## Computed formation energy, mean nearest-neighbour distance and extinction coefficient at 589 nm for a set of crystals of space group Pm

VASP calculations at the PBEsol level supplied the formation energy, mean nearest-neighbour distance and extinction coefficient at 589 nm of the 13 crystals of space group Pm collected here.

```
crystal	formation energy (eV/atom)	mean nearest-neighbour distance (Å)	extinction coefficient at 589 nm
Ge4Te3Se	-0.12	2.7395	5.27
Si3Sn3P8	0.13	2.3164	1.71
AlGa4In3Sb8	-0.07	2.6835	1.34
AlGa4In3As8	-0.25	2.4858	0.73
AlGa4In3N8	-0.45	1.9641	0.33
ZnGa2In2CuO8	-1.56	1.9772	0.23
AlGa4In3P8	-0.33	2.3949	0.23
ZnGa2In2CdO8	-1.66	2.0072	0.21
MgZnGa2In2O8	-1.92	1.9855	0.13
Si3Sn3N8	-0.42	1.8180	0.07
Mg3ZnSe2S2	-1.15	2.4130	0.00
LaLu4Y3O12	-3.58	2.1946	0.00
Si5SnN8	-0.93	1.7532	0.00
```

- No simple trend in extinction coefficient at 589 nm appears down the group: AlGa4In3N8 0.33, AlGa4In3P8 0.23, AlGa4In3As8 0.73, AlGa4In3Sb8 1.34.
- Crystals with a higher formation energy tend to have a higher extinction coefficient at 589 nm as well.
- The rule does not hold for every pair. Si3Sn3N8 has a higher formation energy than ZnGa2In2CuO8 (−0.42 eV/atom against −1.56 eV/atom), yet a lower extinction coefficient at 589 nm (0.07 against 0.23).